Crystals of space group F-43m: density, maximum atomic spin moment and formation energy

The table lists the density, maximum atomic spin moment and formation energy of 13 crystals of space group F-43m, calculated with PBEsol in Quantum ESPRESSO.

```
crystal	density (g/cm³)	max. spin moment of an atom (μB)	formation energy (eV/atom)
NaVAgF6	3.358	0.78	-2.40
Cr4FeNiS8	4.345	2.37	-0.64
Al4CoCuO8	4.499	2.53	-2.37
ZnAl4CuO8	4.569	0.61	-2.51
Al4CdCuO8	4.866	0.60	-2.40
FeCuRh4S8	5.703	2.62	-0.53
CoCuRh4O8	7.277	2.29	-0.74
AlCoNiCu	7.705	0.80	-0.16
MnFeNi2	8.526	2.84	0.10
Mn2CoSb	9.390	2.94	0.06
MnInAgPd	9.761	3.88	-0.13
FeNi2Rh	9.779	2.92	0.08
TiCo4W	11.110	0.42	-0.13
```

Among these crystals, TiCo4W has the highest density (11.110 g/cm³) and NaVAgF6 the lowest density (3.358 g/cm³). Density and formation energy are positively correlated in this set: crystals whose density is higher mostly have a higher formation energy. This does not apply to every pair. TiCo4W has a higher density than MnFeNi2 (11.110 g/cm³ and 8.526 g/cm³) and nevertheless a lower formation energy (−0.13 eV/atom and 0.10 eV/atom). Averaged over the 3 crystals that contain manganese, the density is 9.226 g/cm³. For the remaining crystals the mean is 6.321 g/cm³.